The volume per atom, effective hole mass and minimum direct gap of 9 crystals of space group I4/mmm were obtained from vdW-DF-cx calculations run in SIESTA, and the results are tabulated here.

| crystal | volume per atom (Å³) | hole mass (mₑ) | minimum direct gap (eV) |
|---|---|---|---|
| Ca2SiO4 | 10.72 | 1.15 | 5.18 |
| K2NaCl3 | 28.81 | 1.91 | 5.14 |
| Li4AgBr5 | 21.24 | 0.50 | 3.70 |
| SrO2 | 13.99 | 2.45 | 3.02 |
| Li4AgI5 | 26.54 | 0.43 | 2.96 |
| Li4AgF5 | 10.76 | 1.02 | 2.66 |
| BaO2 | 16.49 | 2.97 | 2.32 |
| Sr2TiO4 | 13.56 | 1.45 | 2.17 |
| Cu2CN2 | 12.14 | 0.81 | 1.39 |

The minimum direct gaps did not follow the volumes per atom in any clear way. The calculated minimum direct gap was largest for Ca2SiO4 (5.18 eV) and smallest for Cu2CN2 (1.39 eV).